# Table of densities for crystals of space group R-3m

The following table gives densities for 15 crystals of space group R-3m, as calculated by the unnamed code at the PBE level. Mean atomic mass is derived from the formula, not from the calculations.

\begin{tabular}{lrr}
\hline
crystal & density (g/cm³) & mean atomic mass (u) \\
\hline
Be2C3 & 1.85 & 10.8 \\
Si2B3 & 3.22 & 17.7 \\
MgO & 3.48 & 20.2 \\
Al3C2 & 3.03 & 21.0 \\
Si3As & 3.91 & 39.8 \\
Si3As2 & 4.18 & 46.8 \\
CdF2 & 6.08 & 50.1 \\
CdH & 6.82 & 56.7 \\
Sb2S5 & 3.42 & 57.7 \\
La3YO2 & 5.43 & 89.6 \\
Ti2Tl & 8.33 & 100.0 \\
HgSe2 & 8.16 & 119.5 \\
InTe4 & 6.50 & 125.0 \\
Bi3S2 & 8.04 & 138.2 \\
Tl2Os & 13.57 & 199.7 \\
\hline
\end{tabular}

Among the crystals listed, density is highest for Tl2Os and lowest for Be2C3, with 13.57 g/cm³ and 1.85 g/cm³ respectively. A higher mean atomic mass mostly goes with a higher density. One exception: mean atomic mass is 57.7 u for Sb2S5 and 46.8 u for Si3As2, while density is 3.42 g/cm³ for Sb2S5 and 4.18 g/cm³ for Si3As2, so the density of Sb2S5 is lower despite its higher mean atomic mass. Sb2S5 has heavier atoms than Si3As2 but is still less dense, because each atom occupies more space, 28.05 Å³ compared with 18.58 Å³. PBE usually gives volumes slightly larger than measured, and therefore densities slightly too low.